# Crystals that contain niobium: densities of states near the Fermi level

For 8 crystals that contain niobium we calculated the densities of states near the Fermi level with r2SCAN in VASP 6.6.1, and the results are gathered in the table below. The crystal structures used here had been relaxed beforehand with PBE. The mean atomic mass is included for reference and is fixed by the formula, not by any calculation.

```json
[
  {"crystal": "NbMoO5", "structure": "I4mm", "mean atomic mass (u)": 38.41, "DOS within 0.2 eV of the Fermi level (states/eV per atom)": 0.287},
  {"crystal": "Nb3WSi4", "structure": "Pm", "mean atomic mass (u)": 71.86, "DOS within 0.2 eV of the Fermi level (states/eV per atom)": 0.536},
  {"crystal": "NbRuPb2O6", "structure": "P4/mmm", "mean atomic mass (u)": 70.44, "DOS within 0.2 eV of the Fermi level (states/eV per atom)": 0.222},
  {"crystal": "NbSnPb2O6", "structure": "P4/mmm", "mean atomic mass (u)": 72.20, "DOS within 0.2 eV of the Fermi level (states/eV per atom)": 0.316},
  {"crystal": "TaNbC", "structure": "P3m1", "mean atomic mass (u)": 95.29, "DOS within 0.2 eV of the Fermi level (states/eV per atom)": 0.245},
  {"crystal": "Ti4NbN5", "structure": "I4/m", "mean atomic mass (u)": 35.44, "DOS within 0.2 eV of the Fermi level (states/eV per atom)": 0.377},
  {"crystal": "HfNbCN", "structure": "P4/mmm", "mean atomic mass (u)": 74.35, "DOS within 0.2 eV of the Fermi level (states/eV per atom)": 0.356},
  {"crystal": "Ta4NbC5", "structure": "I4/mmm", "mean atomic mass (u)": 87.68, "DOS within 0.2 eV of the Fermi level (states/eV per atom)": 0.309}
]
```

Knowing the density of states near the Fermi level of a crystal here does not tell you much about its mean atomic mass, since the two are not related in any obvious way. The 3 crystals that contain oxygen have a mean density of states near the Fermi level of 0.275 states/eV per atom, while the others average 0.365 states/eV per atom. The density of states near the Fermi level ranges from 0.222 states/eV per atom for NbRuPb2O6 up to 0.536 states/eV per atom for Nb3WSi4.